# Calculated elastic constant C11, band gap and bulk modulus of crystals of two elements

The table below lists the elastic constant C11, band gap and bulk modulus of 6 crystals of two elements, all calculated with r2SCAN+D3(BJ) in VASP.

\begin{tabular}{lrrrr}
\hline
crystal & structure & C11 (GPa) & band gap (eV) & bulk modulus (GPa) \\
\hline
SnI4 & P-43m & 9.01 & 1.3 & 5.25 \\
As3P & R-3m & 141.11 & 0.0 & 44.66 \\
SnSb & rock salt & 144.66 & 0.0 & 62.11 \\
PdSe2 & CdI2 type & 148.48 & 0.0 & 61.89 \\
NbSe2 & P6\_3/mmc & 151.62 & 0.0 & 46.89 \\
SiS2 & P4\_2/nmc & 192.58 & 1.9 & 37.51 \\
\hline
\end{tabular}

As a rule, though not without exceptions, the crystals whose band gap is larger are those whose bulk modulus is lower. You can see an exception in SiS2 and SnI4: SiS2 has the larger band gap of the two, 1.9 eV compared with 1.3 eV, and still its bulk modulus (37.51 GPa) is higher than that of SnI4 (5.25 GPa). The bulk modulus is highest for SnSb, at 62.11 GPa, and lowest for SnI4, at 5.25 GPa.